**Computed band gap, electron affinity and ionisation energy for sheets that contain sulfur**

The band gap, electron affinity and ionisation energy of 9 sheets that contain sulfur were calculated with PBE in CP2K 2026.2, and the results are collected in the following table. All values refer to crystal structures that had been relaxed with PBEsol in an earlier step.

| crystal | band gap (eV) | electron affinity (eV) | ionisation energy (eV) |
|---|---|---|---|
| Bi4Se5S | 0.88 | 5.10 | 6.0 |
| Sb4Se5S | 0.51 | 4.88 | 5.4 |
| GaSbSe2S | 0.64 | 4.85 | 5.5 |
| As4Se5S | 0.73 | 4.58 | 5.3 |
| Li3ScGa2S6 | 2.42 | 4.52 | 6.9 |
| Li3Ga2InS6 | 2.48 | 4.46 | 6.9 |
| Bi6Te6Se2S | 0.96 | 3.73 | 4.7 |
| Bi6Te6SeS2 | 0.99 | 3.70 | 4.7 |
| Bi2Te2S | 1.02 | 3.67 | 4.7 |

- Electron affinity and band gap are negatively correlated in this set: crystals whose electron affinity is larger mostly have a smaller band gap.
- Bi4Se5S and GaSbSe2S run counter to this tendency. With 5.10 eV, Bi4Se5S has a larger electron affinity than GaSbSe2S with 4.85 eV, but a larger band gap: 0.88 eV compared with 0.64 eV.
- The mean band gap is 0.79 eV for the 6 crystals that contain selenium and 1.97 eV for all other crystals in the table.